**Crystals of four elements: minimum direct gap and density**

Calculations with revPBE+U in VASP 6.6.1 provide the minimum direct gap and density of the 6 crystals of four elements gathered in the table below. Unlike the other columns, the mean atomic mass requires no calculation of this kind, since it is fixed by the formula alone.

| crystal | structure | minimum direct gap (eV) | mean atomic mass (u) | density (g/cm³) |
|---|---|---|---|---|
| Sr2TiSnO6 | P4/mmm | 2.902 | 43.8 | 5.399 |
| MgZnCd2O4 | P3m1 | 0.359 | 47.3 | 5.350 |
| Ti2GaNi2P | R3m | 0.148 | 52.3 | 6.045 |
| MgMoPb2O6 | Fm-3m | 2.052 | 63.1 | 7.892 |
| MgMoPb2O6 | C2/m | 2.108 | 63.1 | 7.867 |
| MgMoPb2O6 | I4/m | 2.186 | 63.1 | 7.887 |

A tendency can be seen between the two properties, in that a higher density usually comes with a higher mean atomic mass. Compare Sr2TiSnO6 and MgZnCd2O4. Although the density of Sr2TiSnO6 is higher (5.399 g/cm³ against 5.350 g/cm³), its mean atomic mass (43.8 u) is lower than the 47.3 u of MgZnCd2O4.